## Results for films with (001) faces: ionisation energy, band gap and electron affinity

This table holds calculated ionisation energy, band gap and electron affinity for 8 films with (001) faces. The calculations used PBE0@PBE and were run in GPAW 26.7.0. The geometries used here come from a prior PBE relaxation.

| crystal | crystal structure | film | ionisation energy (eV) | band gap (eV) | electron affinity (eV) |
|---|---|---|---|---|---|
| TlBr(001) | rock salt | 6.8 Å | 6.537 | 4.6 | 1.93 |
| ZrO2(001) | P2_1/c | 8.0 Å | 8.747 | 6.6 | 2.16 |
| SrI2(001) | Pnma | 17.0 Å | 7.033 | 4.6 | 2.41 |
| Ta3N5(001) | Cmcm | 10.3 Å | 5.843 | 3.0 | 2.82 |
| SiGe(001) | C2/m | 10.2 Å, H-capped | 5.543 | 2.5 | 3.04 |
| AgCl(001) | rock salt | 5.6 Å | 7.380 | 3.6 | 3.75 |
| RuTe2(001) | Pa-3 | 12.9 Å | 5.792 | 1.6 | 4.24 |
| SnS2(001) | Fd-3m | 7.9 Å | 7.028 | 2.6 | 4.46 |

SnS2(001) has the largest electron affinity in the table, at 4.46 eV. TlBr(001) has the smallest, at 1.93 eV. The electron affinity and the band gap tend to move in opposite directions in this table. An exception: ZrO2(001) has a larger electron affinity than TlBr(001) (2.16 eV against 1.93 eV), yet its band gap of 6.6 eV is larger than the 4.6 eV of TlBr(001).